Mean nearest-neighbour distance and elastic constant C13 of crystals of space group R-3m

The table lists the mean nearest-neighbour distance and elastic constant C13 of 13 crystals of space group R-3m, calculated with GFN1-xTB in tblite. The mean atomic mass is not a result of the calculations. It follows directly from the formula.

<table>
<tr><th>crystal</th><th>mean atomic mass (u)</th><th>mean nearest-neighbour distance (Å)</th><th>C13 (GPa)</th></tr>
<tr><td>HfTi6C7</td><td>39</td><td>2.14</td><td>157.71</td></tr>
<tr><td>Ti4MoC5</td><td>35</td><td>2.14</td><td>152.34</td></tr>
<tr><td>TiSi5N8</td><td>21</td><td>1.84</td><td>136.65</td></tr>
<tr><td>Si5SnN8</td><td>27</td><td>1.85</td><td>119.04</td></tr>
<tr><td>Si5GeN8</td><td>23</td><td>1.85</td><td>107.20</td></tr>
<tr><td>Si5PbN8</td><td>33</td><td>1.87</td><td>106.41</td></tr>
<tr><td>In4AsP3</td><td>78</td><td>2.69</td><td>83.54</td></tr>
<tr><td>Al2AsP</td><td>40</td><td>2.55</td><td>68.63</td></tr>
<tr><td>GeC</td><td>42</td><td>1.80</td><td>61.49</td></tr>
<tr><td>CuAg3Br4</td><td>88</td><td>2.85</td><td>54.65</td></tr>
<tr><td>SiGe</td><td>50</td><td>2.45</td><td>44.94</td></tr>
<tr><td>SiSn4</td><td>101</td><td>2.69</td><td>43.01</td></tr>
<tr><td>Nb4Se3</td><td>87</td><td>2.65</td><td>42.48</td></tr>
</table>

Looking at the elastic constant C13 column, the highest value belongs to HfTi6C7 (157.71 GPa) and the lowest to Nb4Se3 (42.48 GPa). A higher mean atomic mass mostly goes with a lower elastic constant C13 in this table. The tendency does not hold for HfTi6C7 and Si5GeN8: HfTi6C7 has the higher mean atomic mass, 39 u against 23 u, but a higher elastic constant C13, 157.71 GPa against 107.20 GPa. For Si5GeN8 107.20 GPa, Si5SnN8 119.04 GPa, Si5PbN8 106.41 GPa, where a single element moves down its group, the elastic constant C13 shows no steady trend.